For 15 crystals that contain oxygen, the table gives the effective electron mass and mean nearest-neighbour distance as calculated with PBEsol in VASP.

| crystal | structure | electron mass (mₑ) | mean nearest-neighbour distance (Å) |
|---|---|---|---|
| GeO2 | P6_222 | 0.388 | 1.7361 |
| VBi2PO8 | I-4 | 2.155 | 1.7708 |
| WMoTeO9 | P-3m1 | 0.577 | 1.8916 |
| SiGeO4 | P-6m2 | 0.522 | 1.6371 |
| Mg2Zn5CdO8 | Pm | 0.172 | 1.9772 |
| NaSb3H2O9 | P-1 | 0.400 | 1.6574 |
| LiP2HO6 | R32 | 0.395 | 1.6428 |
| SrLa2ZrO6 | P2_1/c | 1.040 | 2.1877 |
| WTeO6 | P4mm | 0.293 | 1.8708 |
| Ba2TeO5 | C2/c | 0.505 | 2.1079 |
| Sr3CaO4 | Pm-3m | 0.516 | 2.5290 |
| Rb3CuO2 | P2_1/c | 0.719 | 2.2911 |
| Sr2MgTeO6 | C2/m | 0.440 | 2.0642 |
| CuCrO2 | C2/m | 0.889 | 1.8723 |
| NaLi3C2O6 | C2/m | 0.798 | 1.5538 |

In this table, the effective electron mass and the mean nearest-neighbour distance show no clear connection. Although the effective electron mass of SiGeO4 (0.522 mₑ) is close to that of Sr3CaO4 (0.516 mₑ), their mean nearest-neighbour distance differs clearly: 1.6371 Å against 2.5290 Å.